The table below lists the minimum direct gaps of 7 crystals of four elements, calculated with AM05 in SIESTA 5.4.2. All calculations use structures relaxed beforehand with HSE06. Unlike the other columns, the mean atomic mass follows from the formula alone and was not calculated.

| crystal | structure | mean atomic mass (u) | minimum direct gap (eV) |
|---|---|---|---|
| La2MgSiO6 | R-3 | 42.6 | 4.17 |
| Ba2BiSbO6 | R-3 | 70.1 | 2.71 |
| ZnAg2SiS4 | I-4 | 54.7 | 1.97 |
| MgZn3Cd2S6 | P31m | 53.1 | 1.96 |
| LaZnPO | P4/nmm | 62.8 | 0.71 |
| AlGaAg2Te4 | Pc | 102.9 | 0.68 |
| AlGaCu2Te4 | Pc | 91.8 | 0.62 |

At 4.17 eV, the minimum direct gap of La2MgSiO6 is the largest in the table, while AlGaCu2Te4 has the smallest, 0.62 eV. In general, a larger minimum direct gap goes with a lower mean atomic mass in this table, though not in every case. Compared with MgZn3Cd2S6, Ba2BiSbO6 has the larger minimum direct gap (2.71 eV against 1.96 eV), but its mean atomic mass, 70.1 u, is higher than the 53.1 u of MgZn3Cd2S6. Averaged over the 3 crystals that contain oxygen, the minimum direct gap is 2.53 eV, compared with 1.31 eV for the rest.